For 9 films with (110) faces, we calculated density of states near the Fermi level and maximum atomic spin moment with PBEsol in GPAW. The results are in the table. All crystal structures had been relaxed with PBE before these calculations.

```
crystal       crystal structure                    film  DOS within 0.2 eV of the Fermi level (states/eV per atom)  max. spin moment of an atom (μB)
Mn2NiAu(110)             P4/mmm                   8.3 Å                                                       0.53                             3.824
CoCu2(110)             fluorite                   3.9 Å                                                       1.58                             1.793
Mn2CdO3(110)                  –  9 Å, Cd at the surface                                                       0.56                             3.929
FeRh(110)             CsCl type                  10.6 Å                                                       0.87                             3.180
MnO(110)                      –  9 Å, Mn at the surface                                                       0.58                             4.230
Mn2RuSi(110)              F-43m                   4.1 Å                                                       0.79                             3.764
Al2CoRh(110)             P4/mmm                   6.2 Å                                                       0.63                             0.219
FeCoB(110)                 Fmmm                   5.4 Å                                                       0.90                             2.666
FeCo(110)             CsCl type                   6.0 Å                                                       0.83                             2.806
```

A larger maximum atomic spin moment tends to go with a lower density of states near the Fermi level. The trend fails for FeRh(110) and Al2CoRh(110). FeRh(110) has the larger maximum atomic spin moment of the two, 3.180 μB against 0.219 μB. Still, its density of states near the Fermi level is higher, at 0.87 states/eV per atom against 0.63 states/eV per atom. MnO(110) and Mn2NiAu(110) break the trend too. The maximum atomic spin moment is 4.230 μB for MnO(110) and 3.824 μB for Mn2NiAu(110), so it is larger for MnO(110). The density of states near the Fermi level is 0.58 states/eV per atom for MnO(110) and 0.53 states/eV per atom for Mn2NiAu(110), so MnO(110)'s density of states near the Fermi level is higher.